The net spin moment per atom and volume per atom below were calculated for 12 crystals that contain gold with PBE, using VASP. Volumes from PBE are usually slightly larger than measured ones, which makes densities slightly too low. Some of these crystals exist only on paper, and calculations like these do not show which can be made.

\begin{tabular}{lrr}
\hline
crystal & net moment per atom (μB) & volume per atom (Å³) \\
\hline
TmAu (CsCl type) & 0.67 & 23.4 \\
YMnAu2Sn (P4\_2/mnm) & 0.81 & 21.4 \\
Y6Cr2Au9Pt (R-3) & 0.43 & 21.2 \\
InCoAu2Sn (P3m1) & 0.31 & 21.0 \\
ZrMnInAu (P4mm) & 0.72 & 19.2 \\
Mg3CrAu10Hg2 (Pmm2) & 0.22 & 18.2 \\
Ni3AuGe6 (R-3m) & 0.00 & 16.2 \\
MnAuSi (Cm) & 0.36 & 15.1 \\
FeAuIr6 (P4/mmm) & 0.38 & 14.6 \\
Fe4Au2Si5Ge2 (C2/m) & 0.00 & 14.3 \\
Fe2CuAuP2 (P-4m2) & 0.56 & 13.9 \\
ZnFe9Au2 (Pmmm) & 1.97 & 13.2 \\
\hline
\end{tabular}

In this table, net spin moment per atom and volume per atom show no clear relation.